**Survey of quasiparticle mass enhancement and maximum instantaneous d-shell moment across crystals that contain chromium**

Calculations with PBEsol+DMFT in w2dynamics 1.1.5 on the bands of Quantum ESPRESSO 7.5 provided the quasiparticle mass enhancement and maximum instantaneous d-shell moment of 10 crystals that contain chromium, which are presented in the following table. The crystal structures used in these calculations had previously been relaxed with r2SCAN. DMFT describes the paramagnet at 600 K. Unlike the other columns, the mean atomic mass is not a result of the calculations but is obtained from the formula of each crystal.

\begin{tabular}{lrrrr}
\hline
crystal & structure & mean atomic mass (u) & mass enhancement & max. instantaneous moment of a d shell (μB) \\
\hline
Ta4Cr3RuN4 & I4mm & 86.41 & 1.2 & 1.9 \\
CrCo10W & Cm & 68.76 & 1.8 & 2.1 \\
VCrNi8 & P4/m & 57.25 & 1.7 & 2.3 \\
NbCrN & P4/nmm & 52.97 & 1.2 & 1.9 \\
CrMoP2 & P-6m2 & 52.47 & 1.3 & 2.0 \\
CrMoP2 & P-3m1 & 52.47 & 1.3 & 2.0 \\
Cr4Al3 & I4/mmm & 41.28 & 1.6 & 2.2 \\
Mg2CrMoN4 & P-6m2 & 31.57 & 1.3 & 1.9 \\
VCrB4 & Pmma & 24.36 & 2.3 & 2.1 \\
CrB3 & R-3m & 21.11 & 1.2 & 1.8 \\
\hline
\end{tabular}

- The maximum instantaneous d-shell moment ranges from 1.8 μB for CrB3 to 2.3 μB for VCrNi8.
- The data suggest a general tendency: where the maximum instantaneous d-shell moment is larger, the quasiparticle mass enhancement is usually larger too.
- An exception is VCrNi8. Its maximum instantaneous d-shell moment (2.3 μB) is larger than that of VCrB4 (2.1 μB), yet its quasiparticle mass enhancement, 1.7, is smaller than the 2.3 of VCrB4.